Minimum direct gaps for a set of crystals of space group R3

For 9 crystals of space group R3, the minimum direct gaps were calculated with LDA, using GPAW 26.7.0, and are collected in the table that follows. Before these calculations, the structures were relaxed with a different method, PBE+D3(BJ). The mean atomic mass in the table is not a result of the calculations. It follows directly from the chemical formula.

| crystal | minimum direct gap (eV) | mean atomic mass (u) |
|---|---|---|
| SnP2S6 | 1.2 | 41.4 |
| ZrHfTiS6 | 0.8 | 56.7 |
| Mg2SiSe6S | 0.9 | 58.3 |
| CdGeBr6 | 1.2 | 83.1 |
| CdSnBr6 | 1.7 | 88.8 |
| HfCdBr6 | 2.7 | 96.3 |
| InSbI6 | 1.6 | 124.7 |
| YBiI6 | 2.7 | 132.4 |
| BiSbI6 | 2.0 | 136.5 |

In most cases, the crystals whose mean atomic mass is higher are also those whose minimum direct gap is larger. Consider, as a counterexample, Mg2SiSe6S and SnP2S6. The mean atomic mass is 58.3 u for Mg2SiSe6S and 41.4 u for SnP2S6, whereas the minimum direct gap is 0.9 eV and 1.2 eV, so the minimum direct gap of Mg2SiSe6S is smaller despite its higher mean atomic mass. Grouping the table, we obtain a mean minimum direct gap of 1.0 eV for the 3 crystals that contain sulfur and of 2.0 eV for all others.